Table of minimum direct gap and effective hole mass for crystals of four elements

None of the values in this table are measured. The minimum direct gap and effective hole mass of these 14 crystals of four elements come from r2SCAN+rVV10 calculations carried out in VASP. Before these calculations, the structures had been relaxed with r2SCAN, which is not the method used for the values here. One column is not a result of the calculations at all: the mean atomic mass is given by the formula.

| crystal | structure | mean atomic mass (u) | minimum direct gap (eV) | hole mass (mₑ) |
|---|---|---|---|---|
| Zn4PbTe4Se | R3m | 106 | 1.0 | 0.34 |
| Al4As2PN | Cm | 38 | 0.4 | 0.37 |
| ZnCdSeS | P3m1 | 72 | 1.2 | 0.38 |
| Al2GaIn2N5 | I-4m2 | 42 | 1.3 | 0.44 |
| LaLuAl2O6 | P4/mmm | 46 | 4.2 | 0.87 |
| Ca2SnPbO6 | Fm-3m | 50 | 0.8 | 1.08 |
| Si2GeSnO8 | Immm | 31 | 3.3 | 1.33 |
| Zr2BiAs3S12 | Pm | 56 | 1.0 | 1.50 |
| K2LiLuCl6 | R-3m | 47 | 5.7 | 1.60 |
| KHf2BiO6 | Amm2 | 70 | 4.4 | 1.74 |
| La2AlBiO6 | C2/m | 61 | 3.3 | 1.96 |
| BaHfAl2O6 | P4/mmm | 47 | 3.0 | 1.99 |
| ZrHfGe2O8 | Cm | 45 | 4.5 | 2.39 |
| Na2CaSiO4 | I-42m | 22 | 5.2 | 3.96 |

You will see that effective hole mass and minimum direct gap tend to rise together: where the effective hole mass is larger, the minimum direct gap is mostly larger as well. A counterexample is Ca2SnPbO6, which has a larger effective hole mass than ZnCdSeS (1.08 mₑ against 0.38 mₑ) and still a minimum direct gap that is smaller (0.8 eV against 1.2 eV). The mean effective hole mass is 1.92 mₑ for the 8 crystals that contain oxygen and 0.77 mₑ for all the others.